This table reports calculated bulk modulus and band gap for 9 crystals that contain tellurium. The calculations were made with PBEsol in the unnamed code.

| crystal | structure | bulk modulus (GPa) | band gap (eV) |
|---|---|---|---|
| K2Te | antifluorite | 14 | 2.16 |
| TeO2 | P2_12_12_1 | 24 | 2.95 |
| ZrTeSe | P4/nmm | 64 | 0.00 |
| LiInTe2 | chalcopyrite | 26 | 1.47 |
| TePt | P6_3/mmc | 137 | 0.00 |
| MgTe | P6_3/mmc | 50 | 0.84 |
| GeTe | R3m | 44 | 0.51 |
| Bi2Te2S | R3m | 32 | 0.60 |
| GeSb2Te4 | R3m | 40 | 0.22 |

At 137 GPa, the bulk modulus of TePt is the highest in the set. The lowest bulk modulus belongs to K2Te, with 14 GPa. A larger band gap usually goes with a lower bulk modulus in this table. Compared with GeSb2Te4, MgTe has a larger band gap, 0.84 eV against 0.22 eV. Its bulk modulus, however, is higher: 50 GPa for MgTe and 40 GPa for GeSb2Te4.